**Calculated density and volume per atom of crystals of space group P4/mmm**

Below are the density and volume per atom of 13 crystals of space group P4/mmm. They were calculated, not measured. The method was PBE, and the program was VASP. The mean atomic mass is not a result of the calculations. It follows from the formula.

```
crystal   density (g/cm³)  mean atomic mass (u)  volume per atom (Å³)
RbNaPt6             15.13                   160                  17.6
Ho2Sb2N              7.05                   117                  27.6
BiAsS                6.43                   105                  27.2
HfSnSe4              6.72                   102                  25.2
TaAgC                9.59                   100                  17.4
HfGa2As2             7.71                    94                  20.1
Ta3RhN4             12.96                    88                  11.2
Ca2Li2Pb             3.39                    60                  29.6
MgCdS                3.01                    56                  31.0
Zr2S3                4.44                    56                  20.9
CrMo3Si8             5.91                    47                  13.2
Mg2Ge2N              3.15                    42                  21.9
ZnH2                 4.14                    22                   9.0
```

In most pairs of crystals, the one with the higher density also has the higher mean atomic mass. Ta3RhN4 does not fit this pattern when set beside BiAsS. Its density is higher, 12.96 g/cm³ against 6.43 g/cm³. Its mean atomic mass is lower, 88 u against 105 u. BiAsS is less dense than Ta3RhN4, although its atoms are heavier. The reason is the space per atom. Each atom of BiAsS occupies 27.2 Å³. In Ta3RhN4 the value is 11.2 Å³. Sorted by density, the table starts with MgCdS at 3.01 g/cm³. It ends with RbNaPt6 at 15.13 g/cm³.